Computed volume per atom and density for crystals of space group Cm

For 13 crystals of space group Cm, the table gives volume per atom and density as calculated with PBEsol in VASP 6.6.1. Unlike the other columns, the mean atomic mass comes from the formula, not from the calculations.

| crystal | volume per atom (Å³) | density (g/cm³) | mean atomic mass (u) |
|---|---|---|---|
| KTaO3 | 12.7 | 7.0 | 53.6 |
| K8Ta5Nb3O24 | 12.7 | 6.1 | 47.0 |
| SnO2 | 13.7 | 6.1 | 50.2 |
| Ga8N7 | 12.0 | 6.0 | 43.7 |
| BaTiO3 | 12.8 | 6.0 | 46.6 |
| Ge13Sn3 | 25.0 | 5.4 | 81.3 |
| Al3InN4 | 11.6 | 4.5 | 31.5 |
| Ga3InP4 | 21.4 | 4.4 | 56.0 |
| Al7InN8 | 11.0 | 3.9 | 26.0 |
| Si13Ge3 | 20.5 | 3.0 | 36.4 |
| NaSi2P3 | 18.3 | 2.6 | 28.7 |
| KCl | 26.3 | 2.4 | 37.3 |
| Mg2BeS3 | 18.9 | 2.2 | 25.6 |

The density is highest for KTaO3 (7.0 g/cm³) and lowest for Mg2BeS3 (2.2 g/cm³). In most cases, the mean atomic mass is higher where the density is higher. Compare K8Ta5Nb3O24 with Ge13Sn3: K8Ta5Nb3O24 has the higher density, 6.1 g/cm³ against 5.4 g/cm³, and still its mean atomic mass (47.0 u) is lower than that of Ge13Sn3 (81.3 u). In Ge13Sn3 the atoms are heavier than in K8Ta5Nb3O24, yet Ge13Sn3 is less dense. The larger volume per atom accounts for this: 25.0 Å³ for Ge13Sn3 against 12.7 Å³ for K8Ta5Nb3O24, and density is mean atomic mass over volume per atom. For the 4 crystals that contain oxygen, the mean density comes to 6.3 g/cm³. The other crystals give a mean of 3.8 g/cm³.